# Density of states near the Fermi level and maximum atomic spin moment for a set of crystals that contain cobalt

For 12 crystals that contain cobalt I computed density of states near the Fermi level and maximum atomic spin moment at the r2SCAN level in VASP. The table gives the values. Before these calculations, I had relaxed the crystal structures with PBEsol.

| crystal | structure | DOS within 0.2 eV of the Fermi level (states/eV per atom) | max. spin moment of an atom (μB) |
|---|---|---|---|
| Co6WMo | P4/mmm | 0.402 | 0.5 |
| FeCo2Cu | P4/mmm | 0.492 | 2.9 |
| Fe5Co3Pd2 | P4/mmm | 0.497 | 3.2 |
| FeCo3 | Pmmm | 0.590 | 2.8 |
| Ti3Co5 | Im-3m | 0.606 | 1.8 |
| Fe3Co2 | Fmmm | 0.612 | 2.7 |
| CoCuPdPt | Pmmm | 0.617 | 2.2 |
| FeCo4Ni | P3m1 | 0.645 | 2.7 |
| Co3Ag2 | R-3m | 0.655 | 1.9 |
| FeCoPd | P-3m1 | 0.666 | 3.1 |
| Fe4Co3Ni | Cmmm | 0.808 | 3.0 |
| Mn2Fe2Co | C2/m | 0.866 | 2.5 |

Of all the crystals, Mn2Fe2Co has the highest density of states near the Fermi level, at 0.866 states/eV per atom, and Co6WMo has the lowest, at 0.402 states/eV per atom. I see no clear relation between the maximum atomic spin moment and the density of states near the Fermi level in this table.